Below are 12 crystals that contain barium. Their volume per atom, c-axis Drude plasma energy and basal-plane product of resistivity and mean free path were calculated with PBEsol. The program was the unnamed code.

```
crystal  structure  volume per atom (Å³)  c-axis Drude plasma energy (eV)  basal-plane product of resistivity and mean free path (×10⁻¹⁶ Ω m²)
BaNiCu2        R3m                 19.88                              2.7                                                                 10.1
BaGa3Pt       I4mm                 21.26                              4.0                                                                 10.8
BaAl3Cu       I4mm                 21.29                              4.3                                                                 11.3
BaRh2P2     I4/mmm                 19.16                              4.0                                                                 12.7
BaMgGa      P4/nmm                 29.37                              1.1                                                                 14.3
BaCuGe3       I4mm                 20.48                              2.2                                                                 15.4
BaSn5       P6/mmm                 30.88                              5.8                                                                 15.7
BaAlSi       P-6m2                 26.85                              2.4                                                                 16.2
BaAlGe       P-6m2                 27.48                              2.5                                                                 16.6
BaMgSi3      I-4m2                 21.60                              4.4                                                                 18.6
BaAlGe      I4_1md                 27.06                              2.8                                                                 19.5
BaAlGa       P-6m2                 28.82                              1.8                                                                 21.4
```

Sort the crystals by c-axis Drude plasma energy. The basal-plane product of resistivity and mean free path then follows no clear trend. BaSn5 has the highest c-axis Drude plasma energy, with 5.8 eV. BaMgGa has the lowest, with 1.1 eV.